Results: shear modulus and elastic constant C12 for crystals of two elements

The table below lists the shear modulus and elastic constant C12 of 8 crystals of two elements, which I calculated with LDA in CP2K 2026.2.

```
crystal,shear modulus (GPa),C12 (GPa)
Cu2C (antifluorite),75.7,133.2
CdSe2 (Pa-3),22.1,50.7
Sb2S3 (R-3m),32.1,33.0
MgO (rock salt),136.7,91.4
Al2Ni (antifluorite),57.7,89.2
Bi2O3 (Fd-3m),21.8,43.8
Si3N4 (Fd-3m),268.2,193.0
HgSe2 (Pa-3),5.9,59.3
```

I get the highest shear modulus for Si3N4, at 268.2 GPa, and the lowest shear modulus for HgSe2, at 5.9 GPa. As a rule in this table, a higher elastic constant C12 goes together with a higher shear modulus. An exception is HgSe2: its elastic constant C12 is higher than that of Sb2S3 (59.3 GPa against 33.0 GPa), yet its shear modulus is lower (5.9 GPa against 32.1 GPa).